## Calculated minimum optical phonon frequency and minimum direct gap for crystals that contain antimony

SIESTA calculations with PBE+D3(BJ) gave the minimum optical phonon frequency and minimum direct gap of the 13 crystals that contain antimony set out in the table.

```
crystal,structure,min. optical phonon at Γ (cm⁻¹),minimum direct gap (eV)
Al2SbP,P-4m2,94.5,0.635
Mg2SbCl,R3m,88.2,0.694
InBSbP,R3m,66.1,0.773
Ga2SbP,P-4m2,64.5,0.180
Ga4SbAsP2,P-42m,64.0,0.315
Al2SbAs,P3m1,53.6,0.409
Ba2LaSbO6,C2/m,50.0,3.342
AlInSbAs,R3m,44.8,0.158
Na6BiSb,P-6m2,44.0,0.171
GaAlSb2,P3m1,40.5,0.269
SbBr3,C2/m,38.4,2.144
AlIn2Sb3,I-4m2,37.3,0.279
BiSbI6,R3,36.9,2.136
```

As far as this table goes, knowing the minimum optical phonon frequency of a crystal tells one little about its minimum direct gap. Minimum direct gap runs from 0.158 eV for AlInSbAs up to 3.342 eV for Ba2LaSbO6. Nearly matching minimum optical phonon frequency values, 37.3 cm⁻¹ for AlIn2Sb3 and 36.9 cm⁻¹ for BiSbI6, sit alongside a clear difference in minimum direct gap, 0.279 eV against 2.136 eV.